Below are 9 crystals of three elements, each with its transverse speed of sound, electron mean free path at 300 K and minimum optical phonon frequency as calculated with PBEsol in the unnamed plane-wave code.

```
crystal  structure  transverse speed of sound (km/s)  electron mean free path at 300 K (nm)  min. optical phonon at Γ (cm⁻¹)
V3WSi2        Fmm2                              3.73                                    2.0                            125.1
Mo2SbP       P-6m2                              3.47                                    4.9                            165.6
TaNiGe      P6_3mc                              2.76                                    5.3                            121.9
WMo3N4       P-3m1                              4.56                                    5.5                             94.2
TiNbC2      P4/mmm                              5.84                                    6.4                            264.0
AlWMo2    P4_2/mmc                              3.51                                    7.3                            134.1
TiAl5Rh     P4/mmm                              4.02                                    9.5                            163.6
Hf4C3O        Cmmm                              3.67                                   10.8                            125.8
Al2CuRu     P4/mmm                              3.62                                   15.5                            144.8
```

In this table, the minimum optical phonon frequency and the electron mean free path at 300 K show no clear relation. Averaged over the 3 crystals that contain tungsten, the minimum optical phonon frequency is 117.8 cm⁻¹, compared with 164.3 cm⁻¹ for the rest. TiNbC2 has the highest minimum optical phonon frequency in the table, at 264.0 cm⁻¹, and WMo3N4 the lowest, at 94.2 cm⁻¹. V3WSi2 and Hf4C3O have nearly the same minimum optical phonon frequency (125.1 cm⁻¹ and 125.8 cm⁻¹) but clearly different values of the electron mean free path at 300 K (2.0 nm and 10.8 nm).